**Calculated distance to the site's neighbours and maximum atomic spin moment of iron-doped crystals**

Calculations with PBEsol in the unnamed plane-wave code have given us the distance to the site's neighbours and maximum atomic spin moment of 17 iron-doped crystals, which are set out in the table below.

| crystal | crystal structure | defect | mean distance to neighbours (Å) | max. spin moment of an atom (μB) |
|---|---|---|---|---|
| SrCuO2 | P4/mmm | Fe-doped, cell of 32 atoms | 1.8537 | 2.5 |
| Ta2O5 | Cmmm | Fe-doped, cell of 28 atoms | 1.8625 | 2.0 |
| ScAl2N3 | P6_3mc | Fe-doped, cell of 36 atoms | 1.9270 | 3.2 |
| BaSnO3 | cubic perovskite | Fe-doped, cell of 40 atoms | 1.9784 | 3.2 |
| HfTi2CN2 | Imm2 | Fe-doped, cell of 30 atoms | 2.2146 | 2.8 |
| CuAsS | Pnma | Fe-doped, cell of 24 atoms | 2.2267 | 2.3 |
| NbN | WC type | Fe-doped, cell of 36 atoms | 2.2497 | 2.5 |
| Zn2SeS | P3m1 | Fe-doped, cell of 32 atoms | 2.3438 | 3.1 |
| MnAlCo2 | Heusler | Fe-doped, cell of 32 atoms | 2.4248 | 2.6 |
| Co3Si | P6_3/mmc | Fe-doped, cell of 24 atoms | 2.4361 | 1.8 |
| MnCo2Ge | Heusler | Fe-doped, cell of 32 atoms | 2.4390 | 3.0 |
| Ni | fcc | Fe-doped, cell of 27 atoms | 2.4453 | 2.7 |
| Ti3Ni13 | P-6m2 | Fe-doped, cell of 48 atoms | 2.5082 | 1.9 |
| MgTe | wurtzite | Fe-doped, cell of 48 atoms | 2.6204 | 3.3 |
| Mn4Al11 | P-1 | Fe-doped, cell of 30 atoms | 2.6643 | 2.2 |
| MnPt3 | Cu3Au type | Fe-doped, cell of 32 atoms | 2.7247 | 3.8 |
| Ti | hcp | Fe-doped, cell of 36 atoms | 2.8146 | 2.3 |

The largest maximum atomic spin moment in the table belongs to Fe-doped MnPt3 (3.8 μB), and the smallest to Fe-doped Co3Si (1.8 μB). No consistent trend links the distance to the site's neighbours to the maximum atomic spin moment across these crystals.